## Minimum optical phonon frequency, band gap, lattice parameter a and maximum zone-centre phonon frequency without LO shift calculated for crystals with the spinel structure

The following table reports calculated minimum optical phonon frequency, band gap, lattice parameter a and maximum zone-centre phonon frequency without LO shift for 14 crystals with the spinel structure, obtained with PBE in the unnamed code.

```
crystal  min. optical phonon at Γ (cm⁻¹)  band gap (eV)  a (Å)  max. phonon at Γ, no LO shift (cm⁻¹)
Cr2CdS4                             92.4          0.503  10.31                                366.88
In2CdO4                             83.1          0.916   9.32                                558.74
MnIn2O4                             79.4          0.205   9.12                                525.64
MgIn2O4                             82.2          1.850   9.05                                561.78
ZnIn2O4                             76.0          1.189   9.04                                553.37
In2CuO4                             73.5          0.000   9.04                                509.76
CdRh2O4                            114.6          0.776   8.88                                580.80
AlPt2O4                           -334.9          0.000   8.74                                567.35
Cu2SnO4                             67.8          0.000   8.70                                556.36
Mg2SnO4                            142.8          1.938   8.67                                678.40
MgRh2O4                            172.3          1.093   8.62                                588.32
ZnRh2O4                            158.4          0.867   8.61                                574.65
Mg2TiO4                            193.3          4.450   8.46                                747.32
Mg2SiO4                            191.9          4.771   8.15                                791.42
```

For the majority of entries, a crystal whose band gap is larger than that of another also has a higher minimum optical phonon frequency. Comparing MgIn2O4 and ZnRh2O4 shows a deviation from this behaviour, since MgIn2O4 combines a larger band gap (1.850 eV against 0.867 eV) with a minimum optical phonon frequency that is lower (82.2 cm⁻¹ against 158.4 cm⁻¹). Where the table lists a negative phonon frequency, the mode in question is imaginary, and the structure therefore cannot be stable in the form considered.